We calculate the maximum atomic spin moments of 9 crystals that contain oxygen. We use PBE and run the calculations in CP2K 2026.2. The table below shows the results. The crystal structures come from an earlier relaxation with PBEsol. No calculation gives the mean atomic mass. We take it from the formula.

```
crystal    structure  max. spin moment of an atom (μB)  mean atomic mass (u)
LaScNiO4        I4mm                             0.456                  43.8
Li8VO6           R-3                             1.063                  13.5
VPb2AsO6      P4/mmm                             1.288                  63.6
RuSnPb2O6       I4/m                             1.394                  73.0
VAlO3           Pnma                             2.213                  25.2
ZnCoO2         P-4m2                             2.455                  39.1
BaMnO3        P6_3mc                             2.813                  48.1
LaFeSb2O6         R3                             4.111                  53.4
MnAsPO6         P312                             4.888                  28.5
```

At the top of the maximum atomic spin moment scale stands MnAsPO6, with 4.888 μB. At the bottom stands LaScNiO4, with 0.456 μB. The mean atomic mass neither rises nor falls in any clear way with the maximum atomic spin moment here.